Calculations with HSE06@PBE in GPAW provided the band gaps of 8 crystals that contain aluminium, which are summarized in the table below. The crystal structures used here had been relaxed beforehand with r2SCAN. Only the mean atomic mass is not a calculated quantity here. It is fixed by the formula.

```
crystal	band gap (eV)	mean atomic mass (u)
Al2SbAs (P-4m2)	1.291	63
Al2Ga3InP6 (Cm)	2.125	47
AlBAs2 (Pmn2_1)	1.173	47
Ba3SrNb2Al2O12 (I4mm)	2.431	47
BaSr3Nb2Al2O12 (I4mm)	2.507	42
Al4SbP3 (Cm)	1.337	40
YAlGaInO6 (R3)	4.452	40
AlNO4 (P3_121)	7.847	17
```

Of all entries, AlBAs2 shows the smallest band gap, 1.173 eV, and AlNO4 the largest, 7.847 eV. There is a general tendency for the mean atomic mass to be lower in crystals whose band gap is larger. Not every pair follows the rule. For Ba3SrNb2Al2O12 the band gap is 2.431 eV and for Al4SbP3 it is 1.337 eV, yet the mean atomic mass of Ba3SrNb2Al2O12 (47 u) is higher than that of Al4SbP3 (40 u). Averaged over the 4 crystals that contain oxygen, the band gap is 4.309 eV. For the remaining crystals the average is 1.482 eV.